**Calculated outward shift of the neighbours, maximum shift of a host atom and defect formation energy of point defects in crystals that contain bromine**

We calculate the outward shift of the neighbours, maximum shift of a host atom and defect formation energy of 6 point defects in crystals that contain bromine with PET-OMAD-S, using UPET, and collect the results in the table below.

| crystal | crystal structure | defect | mean outward shift of neighbours (Å) | max. shift of a host atom (Å) | defect formation energy (eV) |
|---|---|---|---|---|---|
| Cu4IBr3 | P-43m | Br vacancy, cell of 31 atoms | -0.93 | 0.931 | 1.86 |
| CsGeBr3 | R3m | Br vacancy, cell of 34 atoms | 0.07 | 0.253 | 1.95 |
| CsCaI2Br | Pmmm | Br-on-I antisite, cell of 30 atoms | -0.11 | 0.142 | -0.52 |
| TlSbPBr | R3m | Sb vacancy, cell of 27 atoms | 0.11 | 0.139 | 1.97 |
| Ca2CuBr2O2 | – | Br vacancy, sheet, cell of 27 atoms | 0.08 | 0.136 | 2.39 |
| Y2C2IBr | – | Br-on-I antisite, sheet, cell of 24 atoms | -0.01 | 0.010 | -0.66 |

Of all entries, the Sb vacancy in TlSbPBr shows the largest outward shift of the neighbours (0.11 Å) and the Br vacancy in Cu4IBr3 the smallest (-0.93 Å). You can see a tendency for the defect formation energy to be higher where the outward shift of the neighbours is larger. Compare the Br-on-I antisite in Y2C2IBr and the Br vacancy in Cu4IBr3: the outward shift of the neighbours is -0.01 Å for the Br-on-I antisite in Y2C2IBr and -0.93 Å for the Br vacancy in Cu4IBr3, while the defect formation energy is -0.66 eV and 1.86 eV. So the Br-on-I antisite in Y2C2IBr has the larger outward shift of the neighbours but a lower defect formation energy.